Results for point defects in crystals that contain strontium: maximum atomic spin moment and maximum gap near the Fermi level

Listed below are 10 point defects in crystals that contain strontium with their maximum atomic spin moment and maximum gap near the Fermi level. All values were calculated with HSE06 in the unnamed code. All structures used here had first been relaxed with r2SCAN.

```
crystal     crystal structure                                      defect  max. spin moment of an atom (μB)  max. gap near the Fermi level (eV)
Sr2FeO3                  Immm                Fe vacancy, cell of 29 atoms                              3.49                                1.98
Sr2Ti3O8                 C2/m                  Ta-doped, cell of 26 atoms                              0.69                                3.31
Sr4SnO6                  R-3c  Sr vacancy (6-fold site), cell of 43 atoms                              0.20                                4.23
SrCl2                fluorite                Cl vacancy, cell of 23 atoms                              0.02                                4.71
SrHfO3                   Pnma                Hf vacancy, cell of 39 atoms                              0.73                                3.70
Sr3V2O8                  R-3m                  Sc-doped, cell of 52 atoms                              0.13                                4.63
SrSiO3                   C2/c                  In-doped, cell of 30 atoms                              0.30                                4.56
SrO2                     Cmcm                  La-doped, cell of 36 atoms                              0.50                                3.11
SrTiO3                 I4/mcm                  Zn-doped, cell of 40 atoms                              0.19                                2.39
BaSrHfTiO6              F-43m                  La-doped, cell of 40 atoms                              0.14                                3.99
```

The largest maximum gap near the Fermi level in the table is found for the Cl vacancy in SrCl2 (4.71 eV), and the smallest for the Fe vacancy in Sr2FeO3 (1.98 eV). The maximum gap near the Fermi level and the maximum atomic spin moment broadly run in opposite directions: the crystals with a larger maximum gap near the Fermi level mostly have a smaller maximum atomic spin moment.

This does not hold for the Hf vacancy in SrHfO3 and Zn-doped SrTiO3. The maximum gap near the Fermi level of the Hf vacancy in SrHfO3 is larger (3.70 eV against 2.39 eV), but its maximum atomic spin moment is larger, at 0.73 μB against 0.19 μB. Another case of this kind is given by In-doped SrSiO3 and La-doped BaSrHfTiO6. The maximum gap near the Fermi level of In-doped SrSiO3 is larger, at 4.56 eV against 3.99 eV, but the maximum atomic spin moment of In-doped SrSiO3 is larger, with 0.30 μB compared with 0.14 μB for La-doped BaSrHfTiO6.